Calculated elastic constant C11, Poisson's ratio and Fermi velocity of crystals of two elements

For 11 crystals of two elements, the table gives elastic constant C11, Poisson's ratio and Fermi velocity as calculated with LDA in the unnamed code.

```
crystal   structure  C11 (GPa)  Poisson's ratio  mean Fermi velocity (×10⁵ m/s)
VB        rock salt      622.1            0.246                           4.376
TcO3      ReO3 type      629.0            0.279                           7.759
OsO3      ReO3 type      672.3            0.291                           7.468
LaH2       fluorite       94.0            0.299                           5.078
TiPt3    Cu3Au type      410.0            0.301                           2.604
ThRh3    Cu3Au type      314.6            0.308                           4.686
FeCo      CsCl type      319.8            0.319                           3.312
Al3Co        P4/mmm      247.5            0.371                           5.810
ThPt3    Cu3Au type      293.7            0.380                           2.018
CdAg         P4/mmm      137.6            0.404                          14.679
ZnAg         P4/mmm      134.7            0.413                          14.696
```

Of the crystals in the table, OsO3 has the highest elastic constant C11, 672.3 GPa, and LaH2 the lowest elastic constant C11, 94.0 GPa. In most cases, the elastic constant C11 is lower where the Poisson's ratio is higher. Compare ThPt3 with LaH2: ThPt3 has the higher Poisson's ratio, 0.380 against 0.299, and still its elastic constant C11 (293.7 GPa) is higher than that of LaH2 (94.0 GPa). With a Poisson's ratio of 0.299 and 0.301, LaH2 and TiPt3 are close, but their elastic constant C11 differs clearly, 94.0 GPa against 410.0 GPa.